# Density of states near the Fermi level and net spin moment per atom of crystals of four elements

For 16 crystals of four elements we calculated the density of states near the Fermi level and net spin moment per atom with PBEsol, running GPAW 26.7.0, and the results are summarised below. The mean atomic mass is not a calculated result but follows from the formula.

| crystal | structure | mean atomic mass (u) | DOS within 0.2 eV of the Fermi level (states/eV per atom) | net moment per atom (μB) |
|---|---|---|---|---|
| Mn2CuAgAs2 | P-4m2 | 71.9 | 0.304 | 0.0 |
| TiRuBi2O6 | P4/mmm | 66.3 | 0.465 | 0.0 |
| Fe2CuPtB4 | Pm | 51.7 | 0.473 | 0.1 |
| LaFe2RuO6 | R3 | 44.8 | 0.513 | 0.1 |
| K2OsBr2Cl4 | Imm2 | 63.3 | 0.531 | 0.2 |
| Cr2AlCuSe6 | R3 | 66.8 | 0.554 | 0.5 |
| VAlSe2O2 | Cmmm | 44.6 | 0.611 | 0.2 |
| Mn2Cu2GeSb | Pmm2 | 71.9 | 0.614 | 0.9 |
| VGaGeC | P3m1 | 51.3 | 0.627 | 0.2 |
| SrCoNO2 | P4/mmm | 38.5 | 0.730 | 0.1 |
| MnNiRhSn | F-43m | 83.8 | 0.741 | 1.0 |
| TiCo2Pt2Ge | P-6m2 | 104.8 | 0.795 | 0.3 |
| VAlFeCo | F-43m | 48.2 | 0.816 | 0.2 |
| MnCoNiPd | Pmm2 | 69.7 | 0.890 | 1.5 |
| InCo3NiCu3 | P-6m2 | 67.6 | 0.993 | 0.6 |
| FeCoNi3Pd3 | P-4m2 | 76.3 | 1.221 | 1.0 |

Crystals with a higher density of states near the Fermi level tend to have a larger net spin moment per atom as well. Not every pair fits. VAlFeCo has a density of states near the Fermi level of 0.816 states/eV per atom and Mn2Cu2GeSb one of 0.614 states/eV per atom, yet the net spin moment per atom of VAlFeCo (0.2 μB) is smaller than that of Mn2Cu2GeSb (0.9 μB). For VAlSe2O2 and Mn2Cu2GeSb the density of states near the Fermi level is almost equal (0.611 states/eV per atom, 0.614 states/eV per atom), whereas the net spin moment per atom is 0.2 μB for one and 0.9 μB for the other. Of the crystals listed, 4 contain nickel. Their mean density of states near the Fermi level is 0.961 states/eV per atom, compared with 0.586 states/eV per atom for the rest.

Some of these crystals exist only on paper, and calculations of this sort do not show which of them can be made.